Crystals of space group Pm: calculated Debye temperature, Poisson's ratio, minimum optical phonon frequency and shear modulus

Using UPET, I obtained the Debye temperature, Poisson's ratio, minimum optical phonon frequency and shear modulus of 15 crystals of space group Pm at the PET-MAD-S 1.6 level. These calculated values are listed in the table.

```json
[
  {"crystal": "Li2SeC2SN2", "elastic Debye temperature (K)": 213.1, "Poisson's ratio": 0.35, "min. optical phonon at Γ (cm⁻¹)": 51.1, "shear modulus (GPa)": 5.32},
  {"crystal": "Bi2Sb2Te5Se", "elastic Debye temperature (K)": 143.1, "Poisson's ratio": 0.25, "min. optical phonon at Γ (cm⁻¹)": 34.8, "shear modulus (GPa)": 13.22},
  {"crystal": "InCu3Ag2Sn2", "elastic Debye temperature (K)": 188.3, "Poisson's ratio": 0.39, "min. optical phonon at Γ (cm⁻¹)": 40.6, "shear modulus (GPa)": 18.83},
  {"crystal": "Ga3In3Sb5P", "elastic Debye temperature (K)": 229.8, "Poisson's ratio": 0.27, "min. optical phonon at Γ (cm⁻¹)": 38.3, "shear modulus (GPa)": 25.46},
  {"crystal": "Ga3InSb4", "elastic Debye temperature (K)": 236.0, "Poisson's ratio": 0.25, "min. optical phonon at Γ (cm⁻¹)": 40.1, "shear modulus (GPa)": 27.48},
  {"crystal": "AlIn5As4P2", "elastic Debye temperature (K)": 266.2, "Poisson's ratio": 0.30, "min. optical phonon at Γ (cm⁻¹)": 43.9, "shear modulus (GPa)": 28.67},
  {"crystal": "Si5Sn7", "elastic Debye temperature (K)": 269.0, "Poisson's ratio": 0.27, "min. optical phonon at Γ (cm⁻¹)": 39.2, "shear modulus (GPa)": 29.12},
  {"crystal": "Hf3Pt4Si", "elastic Debye temperature (K)": 202.9, "Poisson's ratio": 0.39, "min. optical phonon at Γ (cm⁻¹)": 45.2, "shear modulus (GPa)": 38.89},
  {"crystal": "Ti2V2Si3Ge", "elastic Debye temperature (K)": 561.1, "Poisson's ratio": 0.26, "min. optical phonon at Γ (cm⁻¹)": 143.6, "shear modulus (GPa)": 87.55},
  {"crystal": "HfSiC2", "elastic Debye temperature (K)": 496.4, "Poisson's ratio": 0.27, "min. optical phonon at Γ (cm⁻¹)": 53.0, "shear modulus (GPa)": 92.72},
  {"crystal": "NbW2Mo", "elastic Debye temperature (K)": 338.6, "Poisson's ratio": 0.29, "min. optical phonon at Γ (cm⁻¹)": 133.2, "shear modulus (GPa)": 94.64},
  {"crystal": "GaAl3N4", "elastic Debye temperature (K)": 827.3, "Poisson's ratio": 0.24, "min. optical phonon at Γ (cm⁻¹)": 180.1, "shear modulus (GPa)": 122.43},
  {"crystal": "V2W2Si5Ge3", "elastic Debye temperature (K)": 572.8, "Poisson's ratio": 0.18, "min. optical phonon at Γ (cm⁻¹)": 130.1, "shear modulus (GPa)": 146.61},
  {"crystal": "NbV2CN2", "elastic Debye temperature (K)": 745.0, "Poisson's ratio": 0.26, "min. optical phonon at Γ (cm⁻¹)": 218.8, "shear modulus (GPa)": 151.11},
  {"crystal": "HfTaC2", "elastic Debye temperature (K)": 490.1, "Poisson's ratio": 0.23, "min. optical phonon at Γ (cm⁻¹)": 91.7, "shear modulus (GPa)": 154.72}
]
```

As a rule, though not without exception, a crystal with a higher Debye temperature also has a higher shear modulus here. An exception is Ga3InSb4: its Debye temperature of 236.0 K is higher than that of Hf3Pt4Si (202.9 K), but its shear modulus is lower, 27.48 GPa compared with 38.89 GPa. The comparison of GaAl3N4 with HfTaC2 runs against the tendency too: the Debye temperature is higher for GaAl3N4 (827.3 K) than for HfTaC2 (490.1 K), but the shear modulus of GaAl3N4 (122.43 GPa) is lower than the 154.72 GPa I calculate for HfTaC2. The 3 crystals that contain vanadium have a mean shear modulus of 128.42 GPa, compared with 54.29 GPa for the remaining ones.